Computed defect formation energy and outward shift of the neighbours for point defects in crystals that contain silicon

For 12 point defects in crystals that contain silicon, the defect formation energy and outward shift of the neighbours were calculated with PBEsol using VASP 6.6.1, and the results are collected in the table below.

| crystal | crystal structure | defect | defect formation energy (eV) | mean outward shift of neighbours (Å) |
|---|---|---|---|---|
| SiGeSn2O8 | Cmm2 | O vacancy (site 1 of 4), cell of 23 atoms | 4.1 | -0.141 |
| Si2GeSnO8 | Immm | O vacancy (next to 1 Ge, 1 Si and 1 Sn), cell of 35 atoms | 4.1 | -0.105 |
| Co4Si3Ge | R3 | Co vacancy (next to 6 Co, 1 Ge and 6 Si), cell of 31 atoms | 1.6 | -0.030 |
| W3MoSi8 | P2/m | Si vacancy (site 1 of 4), cell of 23 atoms | 3.0 | -0.028 |
| HfTi3Si4 | Pm | Si vacancy (site 1 of 4), cell of 31 atoms | 3.0 | -0.025 |
| Co3Si2 | P-6m2 | Si vacancy (8-fold site), cell of 29 atoms | 3.1 | 0.023 |
| PdPt3Si2 | Amm2 | Si-on-Pd antisite (site 1 of 2), cell of 36 atoms | 2.1 | 0.026 |
| Si5GeN8 | F-43m | Ge-on-Si antisite (6-fold site), cell of 28 atoms | 2.9 | 0.064 |
| Ge2SiN4 | Cc | Ge-on-Si antisite, cell of 28 atoms | 2.3 | 0.091 |
| SiGeO4 | P2_1/c | Si vacancy, cell of 35 atoms | 14.7 | 0.111 |
| Mg2SiO4 | Pbam | Si vacancy, cell of 27 atoms | 13.7 | 0.251 |
| Si9GeC2 | Pm | Si-on-C antisite (site 1 of 2), cell of 24 atoms | 0.2 | 0.272 |

Of the crystals in the table, the Si vacancy in SiGeO4 has the highest defect formation energy (14.7 eV) and the Si-on-C antisite in Si9GeC2 the lowest (0.2 eV). The defect formation energy does not appear to follow the outward shift of the neighbours in any consistent way across this set of crystals. Among the 4 crystals that contain oxygen, the defect formation energy averages 9.1 eV, whereas the remaining crystals average 2.3 eV. Only neutral defects are treated, with energies defined relative to the pure elements as the source and sink of atoms.